## Calculated Young's modulus, elastic constant C44, minimum optical phonon frequency and volume per atom of crystals of space group I4/mcm

The table below summarises the Young's modulus, elastic constant C44, minimum optical phonon frequency and volume per atom of 7 crystals of space group I4/mcm. All values were obtained from PBEsol calculations performed in GPAW 26.7.0.

```json
[
  {"crystal": "CuIr2", "Young's modulus (GPa)": 145.77, "C44 (GPa)": 79.5, "min. optical phonon at Γ (cm⁻¹)": 51.30, "volume per atom (Å³)": 13.465},
  {"crystal": "NaGaS2", "Young's modulus (GPa)": 47.12, "C44 (GPa)": 14.0, "min. optical phonon at Γ (cm⁻¹)": 78.92, "volume per atom (Å³)": 19.698},
  {"crystal": "NaGaSe2", "Young's modulus (GPa)": 38.71, "C44 (GPa)": 13.2, "min. optical phonon at Γ (cm⁻¹)": 74.78, "volume per atom (Å³)": 22.479},
  {"crystal": "KInSe2", "Young's modulus (GPa)": 35.08, "C44 (GPa)": 10.4, "min. optical phonon at Γ (cm⁻¹)": 63.76, "volume per atom (Å³)": 27.537},
  {"crystal": "NaGaTe2", "Young's modulus (GPa)": 27.53, "C44 (GPa)": 11.3, "min. optical phonon at Γ (cm⁻¹)": 60.59, "volume per atom (Å³)": 27.617},
  {"crystal": "InTe", "Young's modulus (GPa)": 42.10, "C44 (GPa)": 18.6, "min. optical phonon at Γ (cm⁻¹)": -39.78, "volume per atom (Å³)": 30.287},
  {"crystal": "CsInSe2", "Young's modulus (GPa)": 29.01, "C44 (GPa)": 9.5, "min. optical phonon at Γ (cm⁻¹)": 47.92, "volume per atom (Å³)": 32.227}
]
```

CuIr2 shows the highest elastic constant C44 of the set (79.5 GPa). At the other end lies CsInSe2, with 9.5 GPa. In broad terms, the elastic constant C44 tends to be higher where the Young's modulus is higher.

NaGaS2 and InTe run counter to this tendency. The Young's modulus of NaGaS2 (47.12 GPa) exceeds that of InTe (42.10 GPa), whereas the elastic constant C44 of NaGaS2 (14.0 GPa) is lower than that of InTe (18.6 GPa). The elastic constant C44 declines consistently through NaGaS2 14.0 GPa, NaGaSe2 13.2 GPa, NaGaTe2 11.3 GPa, a sequence in which only one element changes, down a single group. Where a phonon frequency in the table is negative, it is to be read as imaginary. An imaginary frequency implies that this form of the structure is not stable.